The following data cover 6 crystals that contain aluminium. For each, the table gives the transverse speed of sound, Young's modulus and mean nearest-neighbour distance, calculated with LDA in CP2K.

| crystal | transverse speed of sound (km/s) | Young's modulus (GPa) | mean nearest-neighbour distance (Å) |
|---|---|---|---|
| Al2PN (R3m) | 4.6 | 152.3 | 2.0088 |
| Al2BiAs (P3m1) | 2.4 | 77.4 | 2.5314 |
| AlInAsP (P3m1) | 2.9 | 92.3 | 2.4177 |
| Sc3AlN4 (Pm-3m) | 6.4 | 422.3 | 2.1766 |
| Al6SbAs4P (C222) | 3.3 | 104.9 | 2.4255 |
| Al2Ga2Sb3As (R3m) | 2.7 | 88.8 | 2.5552 |

Broadly, the transverse speed of sound moves against the mean nearest-neighbour distance: a larger mean nearest-neighbour distance mostly goes with a lower transverse speed of sound. Sc3AlN4 and Al2PN show an exception. The mean nearest-neighbour distance is larger for Sc3AlN4 (2.1766 Å, against 2.0088 Å for Al2PN), yet the transverse speed of sound of Sc3AlN4 is higher: 6.4 km/s against 4.6 km/s. The mean nearest-neighbour distance ranges from 2.0088 Å for Al2PN to 2.5552 Å for Al2Ga2Sb3As.